For 8 point defects in crystals that contain platinum, the distance to the site's neighbours, change in volume per atom and density of states near the Fermi level listed here were obtained from calculations with HSE06, carried out in the unnamed plane-wave code.

```
crystal   crystal structure                      defect  mean distance to neighbours (Å)  change in volume (%)  DOS within 0.4 eV of the Fermi level (states/eV per atom)
CoPtO2                 R-3m                      25% Ag                            2.086                  1.85                                                      0.129
Pt2Sn3             P6_3/mmc                    16.7% Al                            2.951                 -3.70                                                      0.242
In2Pt          antifluorite                    3.85% Ga                            2.657                 -0.78                                                      0.328
MnPt3            Cu3Au type                    11.1% Co                            2.748                 -0.35                                                      0.500
AgPt3            Cu3Au type                     3.7% Ga                            2.776                 -0.07                                                      0.575
TiPt3            Cu3Au type  Sn-doped, cell of 32 atoms                            2.822                  1.19                                                      0.583
La8Pt5Ir                I-4                    6.25% Hf                            2.770                 -0.69                                                      0.626
TiPt8                I4/mmm                    6.25% Au                            2.812                  0.90                                                      0.630
```

No clear relation between the change in volume per atom and the distance to the site's neighbours can be discerned in this table. The change in volume per atom ranges from -3.70 % for Pt2Sn3 with 16.7% Al to 1.85 % for CoPtO2 with 25% Ag.